Calculations with SevenNet at the SevenNet-l3i5 level supply the density and lattice parameter a of the 12 crystals with the zinc-blende structure assembled in the table. The mean atomic mass requires no calculation, since it is fixed by the formula of each crystal.

```
crystal  mean atomic mass (u)  density (g/cm³)   a (Å)
AlN                     20.49             3.19  4.4013
AlP                     28.98             2.31  5.5001
ScN                     29.48             3.34  4.8954
TiC                     29.94             3.75  4.7318
AlAs                    50.95             3.59  5.7348
NbN                     53.46             6.46  4.7896
NiGe                    65.66             5.93  5.2773
BeTe                    68.31             4.98  5.6676
AlSb                    74.37             4.07  6.2373
YSe                     83.94             4.18  6.4364
TaN                     97.48            11.99  4.7621
WC                      97.93            12.46  4.7093
```

Within this table, the mean atomic mass and the lattice parameter a show no clear relation to each other. At one end of the range of lattice parameters a stands YSe with 6.4364 Å, at the other AlN with 4.4013 Å.